Point defects in crystals that contain oxygen: distance to the site's neighbours, maximum gap near the Fermi level and change in volume per atom

What follows is a table of 10 point defects in crystals that contain oxygen, each given with its distance to the site's neighbours, maximum gap near the Fermi level and change in volume per atom. None of these figures was measured: they come from calculations with PBEsol, carried out in VASP.

```
crystal,crystal structure,defect,mean distance to neighbours (Å),max. gap near the Fermi level (eV),change in volume (%)
BaTiO3,Amm2,8.33% Cl,2.363,1.85,6.0
SrTiO3,P4/mmm,"P-doped, +1% biaxial strain in the (001) plane, cell of 30 atoms",2.330,0.37,4.8
SnSiO4,P-42_1m,"Bi-doped, cell of 24 atoms",2.165,0.93,3.3
ZrHf3O8,P-4m2,16.7% Bi,2.214,2.27,3.0
NbAlO4,C2/m,25% Ga,1.976,3.55,1.5
Mg2SO,P4/mmm,"Cl-doped, +0.5% biaxial strain in the (001) plane, cell of 32 atoms",2.455,2.95,1.4
MgTi2CdO6,R3,"Ta-doped, cell of 40 atoms",1.996,3.18,1.3
MgZnO2,R-3m,"Al-doped, cell of 28 atoms",1.989,2.49,1.0
GaInO3,R-3,25% Si,1.846,1.44,-0.4
MgZn5O6,P3m1,"Li-doped, cell of 36 atoms",1.986,1.16,-0.9
```

Among these crystals, Cl-doped Mg2SO has the largest distance to the site's neighbours, at 2.455 Å, and GaInO3 with 25% Si the smallest, at 1.846 Å. As a rule, though not without exceptions, the distance to the site's neighbours rises with the change in volume per atom. One departure from the rule concerns Bi-doped SnSiO4 and Cl-doped Mg2SO. Although Bi-doped SnSiO4 has the larger change in volume per atom (3.3 %, compared with 1.4 %), its distance to the site's neighbours of 2.165 Å is smaller than the 2.455 Å of Cl-doped Mg2SO. Also at odds with the trend are NbAlO4 with 25% Ga and Ta-doped MgTi2CdO6. The change in volume per atom of NbAlO4 with 25% Ga, 1.5 %, is larger than that of Ta-doped MgTi2CdO6, 1.3 %, whereas the distance to the site's neighbours of NbAlO4 with 25% Ga, 1.976 Å, is smaller than the 1.996 Å found for Ta-doped MgTi2CdO6.